**Computed formation energy and bulk modulus of crystals of two elements**

For 9 crystals of two elements, the formation energy and bulk modulus given here come from r2SCAN calculations run in VASP. The mean atomic mass needs no calculation of the crystal and is derived from the formula alone.

\begin{tabular}{lrrr}
\hline
crystal & formation energy (eV/atom) & mean atomic mass (u) & bulk modulus (GPa) \\
\hline
HfRu (CsCl type) & -0.90 & 139.78 & 212.8 \\
Ni2Mo (Immm) & -0.04 & 71.11 & 253.7 \\
Ta4W5 (P-3m1) & -0.11 & 182.56 & 264.5 \\
AlIr (CsCl type) & -1.06 & 109.60 & 254.0 \\
BiO2 (I4\_1/amd) & -1.01 & 80.33 & 114.0 \\
AlP (WC type) & -0.13 & 28.98 & 95.6 \\
LiCl (rock salt) & -2.08 & 21.20 & 36.5 \\
Si2Sn (I-4m2) & 0.15 & 58.29 & 72.7 \\
GaSb (R-3m) & -0.15 & 95.74 & 51.3 \\
\hline
\end{tabular}

Ta4W5 has the highest bulk modulus in the table (264.5 GPa), and LiCl has the lowest bulk modulus (36.5 GPa). A higher mean atomic mass generally goes with a higher bulk modulus across these crystals. GaSb and Ni2Mo go against this tendency: GaSb has the higher mean atomic mass (95.74 u against 71.11 u), yet its bulk modulus is lower (51.3 GPa against 253.7 GPa).